**Maximum atomic spin moment and density of states near the Fermi level calculated for point defects in crystals that contain manganese**

The table summarizes the maximum atomic spin moment and density of states near the Fermi level computed for 7 point defects in crystals that contain manganese, using the PBEsol method as implemented in FLEUR.

| crystal | crystal structure | defect | max. spin moment of an atom (μB) | DOS within 0.4 eV of the Fermi level (states/eV per atom) |
|---|---|---|---|---|
| MnCo2Ge | Heusler | 25% V | 3.0 | 0.515 |
| MnAu | CsCl type | Cu-doped, cell of 32 atoms | 3.9 | 0.621 |
| Mn6Ni16P7 | Fm-3m | Cl-doped, cell of 29 atoms | 3.4 | 0.522 |
| MnZn | CsCl type | 6.25% Ni | 2.9 | 0.591 |
| Mn2CdSi | P4/mmm | 25% In | 2.3 | 0.666 |
| Mn2Ge | P6_3/mmc | 25% As | 1.9 | 0.969 |
| MnSi | P2_13 | 25% Zn | 1.3 | 0.785 |

In most cases, the maximum atomic spin moment is smaller where the density of states near the Fermi level is higher. An exception is provided by Cu-doped MnAu and MnCo2Ge with 25% V: Cu-doped MnAu has the higher density of states near the Fermi level (0.621 states/eV per atom against 0.515 states/eV per atom), yet its maximum atomic spin moment is larger (3.9 μB against 3.0 μB). The densities of states near the Fermi level range from 0.515 states/eV per atom for MnCo2Ge with 25% V to 0.969 states/eV per atom for Mn2Ge with 25% As.